**Table of shear modulus, Poisson's ratio, mean nearest-neighbour distance and bulk modulus for crystals of space group C2/m**

The shear modulus, Poisson's ratio, mean nearest-neighbour distance and bulk modulus given here for 12 crystals of space group C2/m were calculated, with PET-OMAD-S as the method and UPET 0.3.1 as the code.

| crystal | shear modulus (GPa) | Poisson's ratio | mean nearest-neighbour distance (Å) | bulk modulus (GPa) |
|---|---|---|---|---|
| Na2LiRh3O6 | 61 | 0.2892 | 2.112 | 123 |
| Y9Sc2InN12 | 116 | 0.2210 | 2.356 | 169 |
| SrCaCd4P4 | 34 | 0.2443 | 2.680 | 56 |
| Zr2Hf2CN3 | 150 | 0.2431 | 2.260 | 242 |
| YInN2 | 94 | 0.2615 | 2.348 | 165 |
| ZrTa3C4 | 156 | 0.2673 | 2.221 | 284 |
| Ta5NbC6 | 154 | 0.2825 | 2.210 | 302 |
| Hf5Nb2N7 | 145 | 0.2615 | 2.201 | 256 |
| TlBiTeSe | 17 | 0.2967 | 3.055 | 37 |
| Hf3CN2 | 167 | 0.2293 | 2.247 | 252 |
| GeSnSeS3 | 29 | 0.2267 | 2.475 | 44 |
| AlCu3Rh2O6 | 56 | 0.3563 | 1.872 | 177 |

As a rule, the bulk modulus tends to be higher where the shear modulus is higher. An example that does not fit is YInN2, whose shear modulus (94 GPa) is higher than that of AlCu3Rh2O6 (56 GPa), although its bulk modulus (165 GPa) is lower than that of AlCu3Rh2O6 (177 GPa). Comparing Hf3CN2 with Ta5NbC6 gives another case of this kind. The shear modulus is higher for Hf3CN2, 167 GPa against 154 GPa for Ta5NbC6, but the bulk modulus of Hf3CN2, at 252 GPa, is lower than the 302 GPa found for Ta5NbC6. The highest bulk modulus belongs to Ta5NbC6, at 302 GPa. The lowest belongs to TlBiTeSe, at 37 GPa. Splitting the table helps here: 4 crystals contain carbon, with a mean bulk modulus of 270 GPa, while the other crystals average 128 GPa.